Crystals of two elements: calculated volume per atom, density and maximum zone-centre phonon frequency without LO shift

For 18 crystals of two elements, the volume per atom, density and maximum zone-centre phonon frequency without LO shift were computed with PET-MAD-S 1.6+D3(BJ). The program used was UPET. The table summarises the results. The mean atomic mass is included for comparison. It is fixed by the formula and is not a computed result.

```
crystal	mean atomic mass (u)	volume per atom (Å³)	density (g/cm³)	max. phonon at Γ, no LO shift (cm⁻¹)
SrC2 (C2/m)	37.2	19.1	3.23	1923.6
AlN (zinc blende)	20.5	10.3	3.29	669.5
MgBr2 (CdI2 type)	61.4	26.2	3.89	320.2
As2S3 (R-3m)	49.2	20.3	4.03	340.2
CdCl2 (R-3m)	61.1	24.7	4.11	235.1
AlN (rock salt)	20.5	8.1	4.19	465.9
CaSe2 (I4/mmm)	66.0	26.1	4.21	246.9
SnS2 (R-3m)	60.9	22.9	4.41	370.9
Te2C (Pbcn)	89.1	33.2	4.45	1097.2
AgCl (wurtzite)	71.7	26.3	4.52	213.3
InS (P-6m2)	73.4	26.2	4.65	303.6
Ga2Se5 (C2/m)	76.3	24.8	5.10	309.6
BaTe (rock salt)	132.5	42.9	5.13	100.6
InAs (zinc blende)	94.9	28.0	5.63	210.9
PdO2 (CdI2 type)	46.1	11.1	6.89	557.6
WS2 (P6_3/mmc)	82.7	18.0	7.64	424.6
WSe2 (P6_3/mmc)	113.9	20.8	9.09	312.9
PtO (P4_2/mmc)	105.5	12.6	13.89	691.3
```

Among these crystals, the density is highest for PtO and lowest for SrC2, with values of 13.89 g/cm³ and 3.23 g/cm³ respectively. Broadly speaking, the density increases with the mean atomic mass in this set, so that a higher mean atomic mass generally means a higher density. The trend does not hold for Te2C and PdO2. Although the mean atomic mass of Te2C is higher (89.1 u compared with 46.1 u), its density of 4.45 g/cm³ is lower than the 6.89 g/cm³ of PdO2. Density is mean atomic mass over volume per atom, and both quantities matter. The atoms of Te2C are heavier than those of PdO2, but they also occupy more space, 33.2 Å³ against 11.1 Å³. This larger volume per atom is what makes Te2C the less dense of the two.